**Crystals that contain sulfur and their calculated volume per atom and longitudinal speed of sound**

For this part of the work we calculated the volume per atom and longitudinal speed of sound of 20 crystals that contain sulfur, using PET-MAD-S 1.6 as implemented in UPET, and the results are collected in the table below. The mean atomic mass depends only on the formula, so it is not an outcome of the calculations.

```
crystal	volume per atom (Å³)	longitudinal speed of sound (km/s)	mean atomic mass (u)
V2SeS (Imm2)	14.41	6.4	53.23
ZnGeCS (Pmm2)	15.55	6.2	45.52
CuS (zinc blende)	17.23	5.2	47.80
Hf2SN2 (P6_3/mmc)	14.19	5.1	83.41
Zn6Cd2SeS7 (Cm)	21.36	4.8	57.53
Mg2Zn2TeSeS2 (Pm)	24.20	4.7	56.26
In2CuPS2 (I-4m2)	22.64	4.7	64.71
AlGaAg2S4 (I-4)	21.40	4.6	55.09
MgCu5Se3S3 (P3m1)	19.49	4.6	56.26
Cu2HgSiSeS3 (Cm)	20.00	4.4	66.36
ZnCdSeS (Pmm2)	23.92	4.2	72.21
NaGaS2 (I-42d)	22.77	4.2	39.21
In4Cu4Se5S3 (Imm2)	23.25	4.1	75.28
SiGeSeS3 (P1)	24.29	4.0	45.98
Sn2Pb2SeS3 (P4/mmm)	26.52	3.7	103.37
ZnCd3TeSe2S (Pm)	27.69	3.7	90.03
Ba2SnS4 (Ama2)	30.78	3.6	74.52
Mg2Cd4Te5S (Cm)	32.65	3.5	97.36
Pt4Te3SeS4 (R3m)	24.34	3.1	114.19
Cd3Hg2Te4S (Cm)	33.21	3.0	128.09
```

In most cases, the crystals whose volume per atom is larger are those whose longitudinal speed of sound is lower. The comparison between Mg2Zn2TeSeS2 and Cu2HgSiSeS3 runs the other way. Although the volume per atom of Mg2Zn2TeSeS2 is larger, at 24.20 Å³ against 20.00 Å³, its longitudinal speed of sound is higher, at 4.7 km/s against 4.4 km/s. Likewise, ZnGeCS does not follow the pattern when set beside Hf2SN2. Its volume per atom is larger (15.55 Å³ compared with 14.19 Å³), while its longitudinal speed of sound is higher (6.2 km/s compared with 5.1 km/s).